The table lists work function and density of states near the Fermi level for 11 films that contain oxygen, calculated with LDA in VASP. Structures used in these calculations had been relaxed with r2SCAN.

| crystal | crystal structure | film | work function (eV) | DOS within 0.2 eV of the Fermi level (states/eV per atom) |
|---|---|---|---|---|
| SrCu2O3(100) | Cmmm | 9.8 Å | 4.6 | 0.64 |
| Pt3O4(111) | Pm-3n | 8.1 Å | 5.8 | 0.88 |
| LiTiO2(001) | I4_1/amd | 6.3 Å | 2.8 | 0.29 |
| Ba2IrO4(001) | I4/mmm | 13.2 Å | 2.4 | 0.55 |
| AuO(001) | C2/c | 7.7 Å | 6.2 | 0.83 |
| TiNbO4(100) | Cmmm | 13.2 Å | 5.2 | 0.51 |
| Ba2CuO3(100) | Immm | 9.4 Å | 2.9 | 0.27 |
| Ba2PdO3(001) | Immm | 13.2 Å | 2.6 | 0.16 |
| Sr2CrO4(001) | I4/mmm | 12.6 Å | 2.7 | 0.41 |
| CuO(101) | P4_2/mmc | 12.6 Å | 5.8 | 0.62 |
| IrO2(101) | rutile | 12.9 Å | 5.6 | 0.56 |

Crystals with a higher density of states near the Fermi level mostly have a larger work function as well. The tendency does not hold for Ba2IrO4(001) compared with Ba2CuO3(100). Although the density of states near the Fermi level of Ba2IrO4(001) is higher (0.55 states/eV per atom against 0.27 states/eV per atom), its work function, 2.4 eV, is smaller than the 2.9 eV of Ba2CuO3(100). The 3 crystals that contain barium have a mean density of states near the Fermi level of 0.33 states/eV per atom. The others have a mean of 0.59 states/eV per atom. The largest value of density of states near the Fermi level is found for Pt3O4(111), the smallest for Ba2PdO3(001). The two values are 0.88 states/eV per atom and 0.16 states/eV per atom.